## Films with (11-20) faces: ionisation energy, surface energy and mean nearest-neighbour distance

The table lists ionisation energy, surface energy and mean nearest-neighbour distance for 12 films with (11-20) faces, calculated with PBEsol in VASP 6.6.1.

```
crystal             crystal structure   film  ionisation energy (eV)  surface energy (J/m²)  mean nearest-neighbour distance (Å)
LiTaO3(11-20)                     R3c  7.7 Å                     7.0                    1.5                                1.905
Mg2Cd2HgS5(11-20)                 R3m  6.1 Å                     5.9                    0.5                                2.435
Al3P2N(11-20)                    P3m1  3.6 Å                     5.7                    0.5                                2.071
Be3HgSe2S2(11-20)                 R3m  9.1 Å                     5.3                    0.2                                2.169
InAlSb2(11-20)                   P3m1  4.5 Å                     5.2                    0.4                                2.668
MgSnAs2(11-20)                    R3m  8.6 Å                     5.1                    0.5                                2.555
KGdS2(11-20)                     R-3m  4.0 Å                     5.1                    0.6                                2.720
AlGa4Sb2As3(11-20)                R3m  8.3 Å                     4.8                    0.6                                2.503
AlIn2Sb2As(11-20)                P3m1  8.9 Å                     4.8                    0.5                                2.650
GaIn2AsN2(11-20)                 P3m1  7.2 Å                     4.8                    0.4                                2.095
Sb(11-20)                        R-3m  6.5 Å                     4.6                    0.5                                2.791
RbGdSe2(11-20)                   R-3m  8.4 Å                     4.4                    0.6                                2.918
```

The ionisation energy ranges from 4.4 eV for RbGdSe2(11-20) to 7.0 eV for LiTaO3(11-20). Crystals with a higher ionisation energy tend to have a smaller mean nearest-neighbour distance.

InAlSb2(11-20) and GaIn2AsN2(11-20) do not follow this tendency. InAlSb2(11-20) has the higher ionisation energy (5.2 eV against 4.8 eV), but its mean nearest-neighbour distance is larger (2.668 Å against 2.095 Å). KGdS2(11-20) and AlGa4Sb2As3(11-20) also depart from the tendency. KGdS2(11-20) has the higher ionisation energy, 5.1 eV compared with 4.8 eV, but its mean nearest-neighbour distance of 2.720 Å is larger than the 2.503 Å of AlGa4Sb2As3(11-20). Be3HgSe2S2(11-20) and InAlSb2(11-20) have nearly the same ionisation energy (5.3 eV and 5.2 eV) but clearly different mean nearest-neighbour distances (2.169 Å and 2.668 Å).